Calculated formation energy and volume per atom for crystals of three elements

This table records the calculated formation energy and volume per atom for 15 crystals of three elements. All calculations were done with MACE-MPA-0 in MACE.

| crystal | structure | formation energy (eV/atom) | volume per atom (Å³) |
|---|---|---|---|
| GePbSe2 | P4/mmm | -0.320 | 26.8 |
| CaZn2As2 | P-3m1 | -0.661 | 21.6 |
| ZrSeO | I-4m2 | -1.730 | 21.0 |
| Si4SnC | Cm | 0.335 | 19.8 |
| BaSr2O3 | P-3m1 | -2.751 | 18.9 |
| Rb2CO3 | P6_3/mcm | -1.828 | 17.9 |
| ZrNbSi2 | Pmc2_1 | -0.740 | 16.5 |
| CuSnO2 | Pm | -0.995 | 13.7 |
| MgNb2O5 | Cmcm | -2.613 | 12.6 |
| GaNi2Ru | Heusler | -0.012 | 12.6 |
| ZrSnO4 | Pc | -2.629 | 12.3 |
| Nb3VN4 | Pm-3m | -0.939 | 10.5 |
| TiNb2N3 | P-3m1 | -1.240 | 10.4 |
| GeSiC2 | P4/mmm | 0.898 | 9.8 |
| HfGe3O8 | I4/mmm | -1.788 | 9.8 |

In this table, the volume per atom and the formation energy showed no clear relation. In this set, the formation energy was highest for GeSiC2, with 0.898 eV/atom, and lowest for BaSr2O3, with -2.751 eV/atom.